### Table of shear modulus, volume per atom, Poisson's ratio and Debye temperature for crystals of three elements

The following table gives shear modulus, volume per atom, Poisson's ratio and Debye temperature for 8 crystals of three elements. Each value is a calculated one. The method is PBE, and the program is VASP.

```
crystal,structure,shear modulus (GPa),volume per atom (Å³),Poisson's ratio,elastic Debye temperature (K)
CsTlBr3,cubic perovskite,6,40.55,0.3464,111
BaPb3Se4,Pm-3m,23,31.86,0.2720,190
ScAlAs2,P3m1,15,26.24,0.3823,233
ZnCd2S3,I-4m2,21,23.99,0.3394,251
Na2Sn2O3,R-3m,22,18.81,0.2449,287
WSiGe,Cmcm,160,14.55,0.1782,516
MoSiC2,P-4m2,67,11.87,0.3522,528
BaTiO3,cubic perovskite,106,13.01,0.2302,594
```

Crystals with a larger volume per atom mostly have a lower Debye temperature. BaTiO3 and MoSiC2 break the pattern. The volume per atom is 13.01 Å³ for BaTiO3 and 11.87 Å³ for MoSiC2. The Debye temperature is 594 K for BaTiO3 and 528 K for MoSiC2, so that of BaTiO3 is higher. In this table, the volume per atom of CsTlBr3 is the largest, at 40.55 Å³. That of MoSiC2 is the smallest, at 11.87 Å³.